The table below lists the change in volume per atom and distance to the site's neighbours of 10 point defects in crystals that contain magnesium, calculated with PET-MAD-S 1.6 in UPET 0.3.1.

```
crystal       crystal structure                                                                 defect  change in volume (%)  mean distance to neighbours (Å)
Mg3Sb2                    P-3m1                                             Ge-doped, cell of 30 atoms                 -1.12                            2.749
MgAg                       R-3m                                                               12.5% Zn                 -2.68                            2.942
MgGa3                  P6_3/mmc                                             Cd-doped, cell of 24 atoms                  1.04                            2.989
Mg2Zn2SiGeS8               C2/m                                             Al-doped, cell of 28 atoms                 -0.22                            2.429
Mg2AsI                     P3m1  Al-doped, −0.75% biaxial strain in the (0001) plane, cell of 36 atoms                 -0.10                            2.414
MgSc2Ga2                 P4/mbm                                             Pb-doped, cell of 30 atoms                  0.19                            2.944
MgAl7                      R-3m                                             Au-doped, cell of 32 atoms                 -1.70                            2.880
Mg2Zn3CdO6                   Cm                                              Y-doped, cell of 36 atoms                  2.42                            2.139
MgZn2                  P6_3/mmc                                             In-doped, cell of 36 atoms                  0.65                            3.076
MgCd4Te4S                    Cm                                             As-doped, cell of 50 atoms                 -0.90                            2.558
```

The values of distance to the site's neighbours show no clear dependence on change in volume per atom here.